Crystals that contain lead: mean nearest-neighbour distance, Debye temperature and elastic constant C12

Here are 9 crystals that contain lead with their mean nearest-neighbour distance, Debye temperature and elastic constant C12. These values come from r2SCAN+rVV10 calculations run in VASP 6.6.1.

| crystal | structure | mean nearest-neighbour distance (Å) | elastic Debye temperature (K) | C12 (GPa) |
|---|---|---|---|---|
| PbAs2O6 | P-31m | 1.9173 | 442.73 | 122.01 |
| SrTi2PbO6 | Fm-3m | 2.1210 | 594.68 | 120.22 |
| PbF2 | fluorite | 2.5519 | 228.61 | 63.97 |
| Si7Pb | I-42m | 2.3855 | 450.27 | 56.79 |
| HgPbTe2 | P4/mmm | 3.1448 | 149.00 | 45.49 |
| BaPbBi2 | P4/mmm | 3.5914 | 141.40 | 31.44 |
| Sc3PbB | Pm-3m | 2.5283 | 427.14 | 27.49 |
| PbS | rock salt | 2.9656 | 236.79 | 17.09 |
| PbSe | rock salt | 3.0741 | 210.24 | 12.85 |

There is a general tendency for the mean nearest-neighbour distance to be smaller when the elastic constant C12 is higher, but it is a tendency, not a strict rule. For HgPbTe2 and Sc3PbB, the elastic constant C12 is 45.49 GPa and 27.49 GPa, and the mean nearest-neighbour distance is 3.1448 Å and 2.5283 Å. Here the crystal with the higher elastic constant C12 has the larger mean nearest-neighbour distance, against the tendency. BaPbBi2 and PbS are also an exception. The elastic constant C12 of BaPbBi2 (31.44 GPa) is higher than that of PbS (17.09 GPa), and still the mean nearest-neighbour distance of BaPbBi2 (3.5914 Å) is larger than the 2.9656 Å of PbS. In this set, PbAs2O6 has the highest elastic constant C12, 122.01 GPa, and PbSe the lowest, 12.85 GPa.